## Elastic constant C33, elastic constant C13 and maximum zone-centre phonon frequency without LO shift across crystals of four elements

This covers 12 crystals of four elements. For each one the table gives elastic constant C33, elastic constant C13 and maximum zone-centre phonon frequency without LO shift, calculated with MACE-MPA-0+D3(BJ) in MACE 0.3.16.

```
crystal,structure,C33 (GPa),C13 (GPa),"max. phonon at Γ, no LO shift (cm⁻¹)"
GaInTeSe,P-6m2,48.1,13.7,259
CaMgPCl,R3m,53.2,23.2,331
Sc2GaInS6,P-3m1,139.6,32.2,435
CuSbPCl,P3m1,106.7,32.9,241
SrSc2B2O7,R32,153.3,51.7,1192
NaLaAu4O8,I-4,207.0,58.1,600
HfZnAl2O6,P-3m1,154.4,62.5,832
BaCaTi2O6,P4mm,122.8,81.5,762
Sr2HfPbO6,P4/m,304.3,89.1,697
CaHfAl2O6,P4/mmm,382.2,113.7,842
La2ZnSiO6,P4/mmm,318.4,118.0,866
ScAl2GaN4,P4mm,336.4,160.5,714
```

If you sort by maximum zone-centre phonon frequency without LO shift, the elastic constant C13 mostly rises along with it. A higher maximum zone-centre phonon frequency without LO shift tends to mean a higher elastic constant C13. SrSc2B2O7 and ScAl2GaN4 go against this. SrSc2B2O7 has the higher maximum zone-centre phonon frequency without LO shift of the two (1192 cm⁻¹ against 714 cm⁻¹), but its elastic constant C13 is lower: 51.7 GPa against 160.5 GPa. The highest maximum zone-centre phonon frequency without LO shift in the table belongs to SrSc2B2O7 (1192 cm⁻¹). The lowest belongs to CuSbPCl (241 cm⁻¹). I split the table. The 7 crystals that contain oxygen average 827 cm⁻¹ in maximum zone-centre phonon frequency without LO shift. The remaining ones average 396 cm⁻¹.